**Data on band gap and electron affinity for films with (11-20) faces that contain phosphorus**

Using GPAW with WC, we calculated the band gap and electron affinity of 10 films with (11-20) faces that contain phosphorus, and the results are collected in the table. Structures used here were relaxed beforehand with PBE.

```
crystal           crystal structure   film  band gap (eV)  electron affinity (eV)
GaP(11-20)                 wurtzite  7.8 Å           1.76                   3.782
Ga2AsP(11-20)                   R3m  4.0 Å           1.76                   3.705
Ga3SbAsP(11-20)                P3m1  4.1 Å           1.41                   3.849
AlGaInP3(11-20)                P3m1  8.0 Å           1.36                   4.130
In2AsP(11-20)                  P3m1  8.6 Å           1.24                   3.958
AlGaSbP(11-20)                  R3m  8.3 Å           0.95                   4.099
AlGaPN(11-20)                   R3m  5.3 Å           0.62                   4.678
GaIn2SbP2(11-20)               P3m1  6.4 Å           0.50                   4.569
In2PN(11-20)                   P3m1  9.7 Å           0.33                   4.720
B2PN(11-20)                     R3m  8.7 Å           0.21                   4.655
```

- Averaged over the 3 crystals that contain nitrogen, the band gap is 0.39 eV. For the rest, it is 1.28 eV.
- Crystals with a larger electron affinity mostly have a smaller band gap, though there are exceptions.
- AlGaInP3(11-20) and In2AsP(11-20) run against this tendency: AlGaInP3(11-20) has the larger electron affinity of the two (4.130 eV against 3.958 eV), yet its band gap is larger (1.36 eV against 1.24 eV).